The change in volume per atom, substitution energy and distance to the site's neighbours in the following table are calculated values. They were obtained with PBE in the unnamed plane-wave code for 15 bismuth-doped crystals.

| crystal | crystal structure | defect | change in volume (%) | substitution energy (eV) | mean distance to neighbours (Å) |
|---|---|---|---|---|---|
| Mg2As2O7 | C2/m | Bi-doped, cell of 33 atoms | 4.23 | 2.898 | 2.010 |
| Si3Ge3N8 | Cc | Bi-doped, cell of 28 atoms | 4.71 | 4.553 | 2.159 |
| SiC | P6_3mc | Bi-doped, cell of 32 atoms | 4.48 | 6.491 | 2.181 |
| NbN | NiAs type | Bi-doped, cell of 36 atoms | 2.66 | 6.347 | 2.426 |
| CoSi2 | fluorite | Bi-doped, cell of 24 atoms | 5.12 | 3.194 | 2.483 |
| FeSb3 | Im-3 | Bi-doped, cell of 32 atoms | 0.60 | 0.375 | 2.620 |
| Zn3SeS2 | P3m1 | Bi-doped, cell of 48 atoms | 1.31 | 2.890 | 2.631 |
| Si7Sn | P-43m | Bi-doped, cell of 32 atoms | 2.30 | 1.387 | 2.705 |
| Si2GeSn | R3m | Bi-doped, cell of 28 atoms | 0.95 | 0.988 | 2.718 |
| SiGe6 | R-3m | Bi-doped, cell of 42 atoms | 2.44 | 1.203 | 2.728 |
| MnS | I-4m2 | Bi-doped, cell of 32 atoms | 2.58 | 2.139 | 2.735 |
| HgS | P3_221 | Bi-doped, cell of 24 atoms | 4.07 | 1.265 | 2.772 |
| CsCaCl3 | Cmmm | Bi-doped, −1.5% biaxial strain in the (110) plane, cell of 30 atoms | 3.12 | 6.043 | 2.885 |
| Cd5Hg2Te6Se | Imm2 | Bi-doped, cell of 28 atoms | 0.52 | 1.648 | 2.890 |
| Zn3Ag3Sn2 | Pmm2 | Bi-doped, cell of 32 atoms | 2.01 | 0.165 | 3.194 |

If you compare the substitution energy and the change in volume per atom column, you will see that a higher substitution energy mostly goes with a larger change in volume per atom. Not every pair fits. Take Bi-doped Zn3SeS2 (substitution energy 2.890 eV, change in volume per atom 1.31 %) and Bi-doped HgS (substitution energy 1.265 eV, change in volume per atom 4.07 %): Bi-doped Zn3SeS2 has the higher substitution energy, yet its change in volume per atom is smaller. Likewise, Bi-doped Cd5Hg2Te6Se has a higher substitution energy than Bi-doped Zn3Ag3Sn2 (1.648 eV and 0.165 eV), although the change in volume per atom of Bi-doped Cd5Hg2Te6Se, 0.52 %, is smaller than the 2.01 % found for Bi-doped Zn3Ag3Sn2. A close substitution energy does not mean a close change in volume per atom. For Bi-doped Mg2As2O7, the substitution energy is 2.898 eV and the change in volume per atom 4.23 %, for Bi-doped Zn3SeS2 the substitution energy is 2.890 eV and the change in volume per atom 1.31 %. Of all crystals in the table, Bi-doped CoSi2 has the largest change in volume per atom (5.12 %), and Bi-doped Cd5Hg2Te6Se has the smallest change in volume per atom (0.52 %).